Table of bulk modulus, mean nearest-neighbour distance and shear modulus for crystals that contain titanium

The table below holds the bulk modulus, mean nearest-neighbour distance and shear modulus for 12 crystals that contain titanium. All values are computed with PET-MAD-S 1.6 in UPET.

```
crystal            bulk modulus (GPa)  mean nearest-neighbour distance (Å)  shear modulus (GPa)
HfTi2VN4 (Pmm2)                262.06                                 2.12               183.44
ZrTi4N5 (Immm)                 244.50                                 2.13               147.76
Hf3Ti3CN5 (P2/m)               237.08                                 2.18               150.48
TiTaVMoSi8 (Pmm2)              151.00                                 2.48                72.07
Zr2TiTaSi4 (Pm)                145.82                                 2.52                95.27
ZrTi3Si3Ge (Pm)                132.26                                 2.53                82.63
TiAlRhRu (P4mm)                182.97                                 2.61               102.79
TiRu2 (I4_1/amd)               207.69                                 2.64                43.97
TiRu2Mo (P4/mmm)               193.17                                 2.64                72.31
Ti3Mo5 (C2/m)                  165.10                                 2.69                59.49
Ti2AlPt (P3m1)                 128.86                                 2.69                29.69
Ti2AlGa (Pmmm)                 111.33                                 2.78                68.18
```

In this table Ti2AlGa reaches the largest mean nearest-neighbour distance, 2.78 Å, while HfTi2VN4 has the smallest mean nearest-neighbour distance, 2.12 Å. On the whole, a higher shear modulus goes with a smaller mean nearest-neighbour distance in this table. TiAlRhRu has a higher shear modulus than TiTaVMoSi8 (102.79 GPa against 72.07 GPa), yet its mean nearest-neighbour distance is larger (2.61 Å against 2.48 Å).